# Table of density of states near the Fermi level, volume per atom and density for crystals that contain hafnium

Values of density of states near the Fermi level, volume per atom and density for 12 crystals that contain hafnium are given below. They were computed with VASP 6.6.1 using PBEsol. The mean atomic mass is not a calculated result. It follows from the chemical formula.

<table>
<tr><th>crystal</th><th>structure</th><th>DOS within 0.2 eV of the Fermi level (states/eV per atom)</th><th>volume per atom (Å³)</th><th>density (g/cm³)</th><th>mean atomic mass (u)</th></tr>
<tr><td>HfTaC</td><td>R3m</td><td>0.6</td><td>14.70</td><td>14.0</td><td>123.82</td></tr>
<tr><td>Li2HfVO4</td><td>P4/mmm</td><td>0.3</td><td>9.14</td><td>7.0</td><td>38.41</td></tr>
<tr><td>HfRhSiP</td><td>P4/nmm</td><td>0.4</td><td>15.18</td><td>9.3</td><td>85.11</td></tr>
<tr><td>HfNb2O6</td><td>I4/mmm</td><td>0.9</td><td>10.24</td><td>8.3</td><td>51.14</td></tr>
<tr><td>HfNbRu2Mo4</td><td>P4/mmm</td><td>1.1</td><td>15.54</td><td>11.4</td><td>107.17</td></tr>
<tr><td>ZrHfIn2</td><td>P2_1/m</td><td>0.7</td><td>22.23</td><td>9.3</td><td>124.84</td></tr>
<tr><td>HfSi4Ge5</td><td>Cm</td><td>0.2</td><td>22.65</td><td>4.8</td><td>65.40</td></tr>
<tr><td>Zr2Hf3C4N</td><td>Cm</td><td>0.2</td><td>12.26</td><td>10.6</td><td>78.00</td></tr>
<tr><td>Hf3Pt4</td><td>I4/mmm</td><td>0.6</td><td>17.62</td><td>17.7</td><td>187.97</td></tr>
<tr><td>Zr2HfAlN4</td><td>Pmm2</td><td>0.3</td><td>10.98</td><td>8.4</td><td>55.49</td></tr>
<tr><td>HfNb2V2N5</td><td>I4mm</td><td>0.6</td><td>10.04</td><td>8.9</td><td>53.62</td></tr>
<tr><td>ScZrHf2</td><td>Pmm2</td><td>0.8</td><td>22.02</td><td>9.3</td><td>123.29</td></tr>
</table>

Volume per atom ranges from 9.14 Å³ for Li2HfVO4 to 22.65 Å³ for HfSi4Ge5. The data show a general tendency for mean atomic mass to increase as volume per atom increases. The tendency does not hold for HfSi4Ge5 compared with HfTaC. Although HfSi4Ge5 has the larger volume per atom (22.65 Å³, against 14.70 Å³ for HfTaC), its mean atomic mass of 65.40 u is lower than the 123.82 u of HfTaC. Crystals that contain nitrogen (3 entries) have a mean volume per atom of 11.09 Å³, the others one of 16.59 Å³.